Calculated lattice parameter a and density for crystals with the fluorite structure

SevenNet-0 calculations in SevenNet gave the lattice parameter a and density listed here for 15 crystals with the fluorite structure. The mean atomic mass column is derived from the formula, not computed.

```
crystal   a (Å)  mean atomic mass (u)  density (g/cm³)
TiO2     4.8231                    27            4.728
HfO2     5.0748                    70           10.697
ZrO2     5.1491                    41            5.995
CaH2     5.4067                    14            1.769
LaH2     5.6487                    47            5.193
CuIr2    5.6863                   149           16.184
CoMo2    5.7312                    84            8.850
NiW2     5.7493                   142           14.902
NiMo2    5.7745                    84            8.644
SrH2     5.8496                    30            2.974
EuF2     5.8642                    63            6.257
SrF2     5.8658                    42            4.134
WSi2     5.8762                    80            7.857
PbF2     6.0013                    82            7.535
CaCl2    6.7533                    37            2.393
```

At 6.7533 Å, the lattice parameter a of CaCl2 is the largest in the table. At 4.8231 Å, that of TiO2 is the smallest. The lattice parameter a says little about the mean atomic mass in this set of crystals.